Here we compare 10 point defects in crystals that contain titanium. We calculate their maximum shift of a host atom, defect formation energy and outward shift of the neighbours with r2SCAN, using the unnamed code.

| crystal | crystal structure | defect | max. shift of a host atom (Å) | defect formation energy (eV) | mean outward shift of neighbours (Å) |
|---|---|---|---|---|---|
| ZrTiSe4 | Pmmn | Se vacancy (site 1 of 4), cell of 23 atoms | 0.43 | 2.64 | 0.40 |
| LiTiO2 | R-3m | Li vacancy, cell of 27 atoms | 0.10 | 1.45 | 0.10 |
| Ti3O | P-31c | Ti vacancy, cell of 47 atoms | 0.09 | 3.00 | 0.08 |
| PbTiO3 | P4mm | Pb vacancy, +2% biaxial strain in the (001) plane, cell of 39 atoms | 0.17 | 5.11 | 0.08 |
| ZrHfTiN3 | Imm2 | N vacancy (site 1 of 3), cell of 29 atoms | 0.12 | 3.36 | 0.05 |
| TiPd5Si | P4/mmm | Pd-on-Ti antisite, cell of 28 atoms | 0.05 | 2.08 | 0.03 |
| Ba3Ti2TaO9 | P-3m1 | Ba vacancy (site 1 of 2), cell of 29 atoms | 0.22 | 4.20 | 0.03 |
| HfTiMo2Si4 | C2/m | Mo-on-Ti antisite, cell of 32 atoms | 0.10 | 0.98 | 0.00 |
| Ti2Al2NiCu2Ir | P-4m2 | Ni-on-Cu antisite (site 2 of 2), cell of 32 atoms | 0.04 | -0.45 | -0.01 |
| TiCoSb | half-Heusler | Co vacancy, cell of 23 atoms | 0.05 | 2.13 | -0.04 |

Of all entries, the Pb vacancy in PbTiO3 shows the highest defect formation energy (5.11 eV), while the Ni-on-Cu antisite in Ti2Al2NiCu2Ir shows the lowest defect formation energy (-0.45 eV). Where the defect formation energy is higher, the maximum shift of a host atom tends to be larger too. The tendency fails for the Co vacancy in TiCoSb against the Mo-on-Ti antisite in HfTiMo2Si4: the defect formation energy of the Co vacancy in TiCoSb is higher (2.13 eV versus 0.98 eV), and still its maximum shift of a host atom is smaller (0.05 Å versus 0.10 Å). The 4 crystals that contain oxygen have a mean defect formation energy of 3.44 eV, while the others average 1.79 eV. We treat the defects as neutral and take the pure elements as the source and sink of exchanged atoms.